This section reports the band gap and ionisation energy of 6 films with (11-20) faces. The values were computed at the PBEsol level using VASP. Before these calculations, all structures were relaxed with LDA.

| crystal | crystal structure | film | band gap (eV) | ionisation energy (eV) |
|---|---|---|---|---|
| Zn3Cd2Se2S3(11-20) | R3m | 7.9 Å | 2.101 | 5.981 |
| Al2SbAs(11-20) | R3m | 18.7 Å | 0.461 | 4.866 |
| GaInN2(11-20) | P3m1 | 8.3 Å | 0.801 | 5.382 |
| Ba2PCl(11-20) | R-3m | 9.1 Å | 1.082 | 2.988 |
| Al2GaP3(11-20) | P3m1 | 9.6 Å | 0.874 | 5.570 |
| Si3Ge(11-20) | P3m1 | 7.7 Å, H-capped | 1.568 | 4.804 |

The ionisation energy ranges from 2.988 eV for Ba2PCl(11-20) to 5.981 eV for Zn3Cd2Se2S3(11-20). The band gap and the ionisation energy appear to vary independently of each other within this set.